We calculated the band gaps of 6 crystals that contain fluorine with HSE06@PBE in GPAW, and the table summarizes the results. All structures used here were first relaxed with r2SCAN+D3(BJ). Keep in mind that the mean atomic mass is taken from the formula and is not an outcome of the calculations.

```
crystal           band gap (eV)  mean atomic mass (u)
PF5 (P6_3/mmc)            10.09                    21
AlAuF4 (Cmmm)              1.79                    50
CaPbF4 (P4/nmm)            5.27                    54
SrPbF4 (P4/nmm)            5.25                    62
BaPbF4 (P4/nmm)            5.17                    70
SrBiS2F (P4/nmm)           1.13                    76
```

Of all the crystals listed, PF5 has the largest band gap, at 10.09 eV. The smallest value belongs to SrBiS2F, at 1.13 eV. The mean atomic mass and the band gap tend to move in opposite directions here: a higher mean atomic mass usually comes with a smaller band gap. The trend does not hold for SrPbF4 and AlAuF4. The mean atomic mass is 62 u for SrPbF4 and 50 u for AlAuF4, while the band gap is 5.25 eV and 1.79 eV respectively, so the band gap of SrPbF4 is larger. For CaPbF4 5.27 eV, SrPbF4 5.25 eV, BaPbF4 5.17 eV, where one element moves down its group and the rest is unchanged, the band gap decreases with each step.